We report here the minimum direct gap, ionisation energy and electron affinity of 6 films with (111) faces that contain silicon, each calculated with PBE in CP2K 2026.2. For the geometries, we relied on an earlier relaxation with PBEsol.

| crystal | crystal structure | film | minimum direct gap (eV) | ionisation energy (eV) | electron affinity (eV) |
|---|---|---|---|---|---|
| Si4F(111) | – | 13 Å, H-capped, F at the surface | 1.484 | 6.607 | 5.686 |
| Si4Cl(111) | – | 13 Å, H-capped, Cl at the surface | 1.582 | 5.722 | 4.764 |
| Mg2Si(111) | antifluorite | 7.3 Å | 1.575 | 3.401 | 2.390 |
| Si4H(111) | – | 13 Å, H-capped, H at the surface | 1.739 | 4.749 | 3.669 |
| Si4Br(111) | – | 13 Å, H-capped, Br at the surface | 1.543 | 5.272 | 4.367 |
| Si(111) | diamond | 9.4 Å, H-capped | 1.820 | 4.809 | 3.578 |

At 5.686 eV, the electron affinity of Si4F(111) is the largest in the table. That of Mg2Si(111), 2.390 eV, is the smallest. Crystals with a higher ionisation energy tend to have a larger electron affinity as well. One departure from this trend involves Si(111) and Si4H(111): although the ionisation energy of Si(111) is higher (4.809 eV versus 4.749 eV), its electron affinity, 3.578 eV, is smaller than that of Si4H(111), 3.669 eV.